**Calculated distance to the site's neighbours and change in volume per atom of point defects in crystals that contain antimony**

The table below gives calculated values of the distance to the site's neighbours and change in volume per atom for 11 point defects in crystals that contain antimony. All calculations used PBE as implemented in VASP 6.6.1.

| crystal | crystal structure | defect | mean distance to neighbours (Å) | change in volume (%) |
|---|---|---|---|---|
| LaSb2As3 | Amm2 | 16.7% Sn, +1.5% biaxial strain in the (10-10) plane | 3.06 | 1.727 |
| GaInSb2 | R3m | 25% Pb | 3.01 | 5.048 |
| InSb | wurtzite | 5.56% Pb | 3.00 | 1.200 |
| Ti3Sb | Pm-3n | 25% Cd | 2.97 | 0.261 |
| CsK3Hg4Sb4 | P2/m | 12.5% In | 2.84 | 0.613 |
| Cs3Sb2Br9 | P-3m1 | 25% Mg | 2.83 | -2.875 |
| GaSb | R3m | Hg-doped, −1.5% biaxial strain in the (111) plane, cell of 32 atoms | 2.76 | 0.496 |
| Ga2SbP | P-4m2 | 25% Sn | 2.62 | -0.148 |
| NiSbS | P2_13 | Cu-doped, cell of 24 atoms | 2.55 | 1.325 |
| Ga4Sb3As | R3m | Si-doped, cell of 32 atoms | 2.47 | -0.573 |
| In5SbAs4 | R3m | 6.67% Fe | 2.46 | -2.033 |

There is a clear tendency for the change in volume per atom to be larger in crystals whose distance to the site's neighbours is larger. Exceptions do occur. Ti3Sb with 25% Cd has a larger distance to the site's neighbours than Cu-doped NiSbS (2.97 Å against 2.55 Å), yet its change in volume per atom is smaller (0.261 % against 1.325 %). At 5.048 %, the change in volume per atom of GaInSb2 with 25% Pb is the largest in the table. That of Cs3Sb2Br9 with 25% Mg, -2.875 %, is the smallest.